# Formation energies in crystals that contain germanium

This table gives calculated values of the formation energies for 8 crystals that contain germanium. The calculations were carried out with PBEsol in GPAW. The mean atomic mass is not a result of the calculations. It follows directly from the chemical formula.

| crystal | structure | formation energy (eV/atom) | mean atomic mass (u) |
|---|---|---|---|
| Si2GeSn2Pb | P3m1 | 0.197 | 95.57 |
| Si5Ge6Pb | Pmm2 | 0.096 | 65.28 |
| CuAg5Ge2 | Pmm2 | 0.071 | 93.52 |
| SiGeSn6 | P-4m2 | 0.066 | 101.62 |
| Fe2SiGe | P-6m2 | −0.306 | 53.10 |
| TiSiGe | Pmc2_1 | −0.504 | 49.53 |
| Ti2Ni2SiGe | Pmn2_1 | −0.828 | 52.31 |
| GePbO4 | Cmmm | −1.248 | 57.30 |

The values of formation energy span the interval between GePbO4, at −1.248 eV/atom, and Si2GeSn2Pb, at 0.197 eV/atom. A higher mean atomic mass usually goes together with a higher formation energy in this table. The comparison of SiGeSn6 with Si5Ge6Pb runs against this pattern. Although SiGeSn6 has a higher mean atomic mass (101.62 u versus 65.28 u), its formation energy of 0.066 eV/atom is lower than that of Si5Ge6Pb (0.096 eV/atom). Another case that runs against the tendency involves GePbO4 and TiSiGe. The mean atomic mass is higher for GePbO4, at 57.30 u, than for TiSiGe, at 49.53 u, whereas the formation energy is lower for GePbO4 (−1.248 eV/atom) than for TiSiGe (−0.504 eV/atom).